We compute the mean nearest-neighbour distance and surface energy of 14 films with (11-20) faces with PET-OMAD-S, using UPET, and collect the results in the table below.

| crystal | crystal structure | film | mean nearest-neighbour distance (Å) | surface energy (J/m²) |
|---|---|---|---|---|
| SrMg2Bi2(11-20) | P-3m1 | 4.8 Å | 2.9564 | 0.50 |
| CaGaAgSb2(11-20) | P3m1 | 6.8 Å | 2.7513 | 0.48 |
| Zn4HgTe5(11-20) | R3m | 6.5 Å | 2.6101 | 0.28 |
| Cd5SeS4(11-20) | R3m | 4.2 Å | 2.4598 | 0.34 |
| Al4GaAs4P(11-20) | R3m | 6.0 Å | 2.4134 | 0.83 |
| Ga2AsP(11-20) | R3m | 7.8 Å | 2.3614 | 0.73 |
| ZnCuSe2(11-20) | R3m | 3.9 Å | 2.3030 | 0.40 |
| GeSn3C2(11-20) | P3m1 | 7.6 Å | 2.2234 | 0.93 |
| TaNbCN(11-20) | P3m1 | 7.5 Å | 2.1016 | 3.20 |
| InN(11-20) | wurtzite | 3.6 Å | 2.0531 | 1.22 |
| YScAlN3(11-20) | P3m1 | 9.5 Å | 2.0455 | 2.05 |
| Si3C(11-20) | R3m | 10.0 Å | 1.9987 | 0.92 |
| Al2GaN3(11-20) | P-3m1 | 5.8 Å | 1.9196 | 2.59 |
| NbSiC2(11-20) | R3m | 6.4 Å | 1.8917 | 1.98 |

TaNbCN(11-20) has the highest surface energy in the table (3.20 J/m²), and Zn4HgTe5(11-20) has the lowest surface energy (0.28 J/m²). A larger mean nearest-neighbour distance mostly goes with a lower surface energy in this set. One exception is SrMg2Bi2(11-20): its mean nearest-neighbour distance is larger than that of Cd5SeS4(11-20) (2.9564 Å against 2.4598 Å), yet its surface energy is higher (0.50 J/m² against 0.34 J/m²). TaNbCN(11-20) and Si3C(11-20) form another exception. TaNbCN(11-20) has the larger mean nearest-neighbour distance (2.1016 Å versus 1.9987 Å), yet its surface energy is higher (3.20 J/m² versus 0.92 J/m²). For the 4 entries that contain nitrogen, the average surface energy comes to 2.27 J/m², while the remaining entries average 0.74 J/m².